Crystals of space group P4/mmm: calculated density and elastic constant C13

What follows is a table of 12 crystals of space group P4/mmm with their density and elastic constant C13, each value calculated with SevenNet-l3i5 in SevenNet 0.13.0.

| crystal | density (g/cm³) | C13 (GPa) |
|---|---|---|
| Ba6GaBiO2 | 5.5 | 20.78 |
| Mg4Te2SeS | 4.1 | 33.17 |
| Ti4Co5Pt | 8.6 | 154.66 |
| Zn2SeS | 5.6 | 64.46 |
| CrMoN2 | 7.7 | 175.45 |
| Ba2TiCrO6 | 6.0 | 110.13 |
| MnFe6Co | 8.1 | 110.16 |
| Cs2HgPBr6 | 4.7 | 12.22 |
| TiGe2SnO6 | 5.5 | 117.94 |
| LaScIn6 | 7.2 | 44.55 |
| Mg2SnPBr3 | 4.0 | 24.31 |
| Co9PdPt2 | 11.6 | 155.37 |

The elastic constant C13 ranges from 12.22 GPa for Cs2HgPBr6 up to 175.45 GPa for CrMoN2. The elastic constant C13 and the density broadly go together here, so that a higher elastic constant C13 usually comes with a higher density.

Not every pair fits, though. TiGe2SnO6 has an elastic constant C13 of 117.94 GPa and LaScIn6 one of 44.55 GPa, so TiGe2SnO6 is the one with the higher elastic constant C13, and still its density of 5.5 g/cm³ is lower than the 7.2 g/cm³ of LaScIn6. The same happens with Mg4Te2SeS and Ba6GaBiO2. At 33.17 GPa, Mg4Te2SeS has a higher elastic constant C13 than Ba6GaBiO2 (20.78 GPa), but its density (4.1 g/cm³) is still lower than that of Ba6GaBiO2 (5.5 g/cm³). The 3 crystals that contain cobalt have a mean elastic constant C13 of 140.06 GPa, while the others average 67.00 GPa.